This brief covers 7 point defects in crystals that contain carbon. Their maximum shift of a host atom and outward shift of the neighbours, as listed in the table, were calculated with PET-OMat-S in UPET.

| crystal | crystal structure | defect | max. shift of a host atom (Å) | mean outward shift of neighbours (Å) |
|---|---|---|---|---|
| MgAl2C2 | P-3m1 | C-on-Al antisite, cell of 30 atoms | 0.4 | −0.217 |
| SiC | Imm2 | Si vacancy (site 3 of 3), cell of 29 atoms | 0.3 | 0.197 |
| SiSnC2 | P3m1 | Sn-on-Si antisite (site 3 of 3), cell of 36 atoms | 0.2 | 0.223 |
| Ti2CN | R-3m | N-on-C antisite, +1.5% biaxial strain in the (0001) plane, cell of 28 atoms | 0.0 | 0.009 |
| LaB4C2 | P4/mmm | B vacancy, cell of 27 atoms | 0.1 | −0.024 |
| Hf2TiCN2 | P3m1 | Hf-on-Ti antisite (next to 6 N), cell of 36 atoms | 0.0 | 0.022 |
| Si4SnC5 | P3m1 | Si vacancy (site 1 of 4), cell of 29 atoms | 0.4 | 0.329 |

The largest outward shift of the neighbours in the table belongs to the Si vacancy in Si4SnC5 (0.329 Å). The smallest belongs to the C-on-Al antisite in MgAl2C2 (−0.217 Å). No clear relation between outward shift of the neighbours and maximum shift of a host atom is evident in this table. For the 3 crystals that contain silicon, the outward shift of the neighbours averages 0.250 Å. The remaining crystals average −0.052 Å.